The table holds calculated volume per atom, band gap and density of 11 crystals of space group C2/m that contain oxygen. Method: r2SCAN. Program: unnamed code.

```
crystal    volume per atom (Å³)  band gap (eV)  density (g/cm³)
W2S5O                     27.04            0.0              4.2
LaCO                      17.30            3.4              5.3
In3Cu5O4                  16.04            0.0              6.3
V2Cd2O7                   14.06            2.9              4.7
Cd5HgO6                   13.25            0.0              9.0
HfTiO4                    12.68            3.2              6.3
Mg4Cd3O7                  11.08            1.6              5.9
Mg2ZnCdO4                 10.51            1.4              5.7
ZnGeO3                    10.46            2.2              5.9
Li2GaInO4                  9.92            3.6              5.5
LiGaCo2O4                  9.73            0.0              5.5
```

The band gap and the density show no clear relation in this table.

These calculations do not show whether all of these crystals can be made. Some exist only on paper.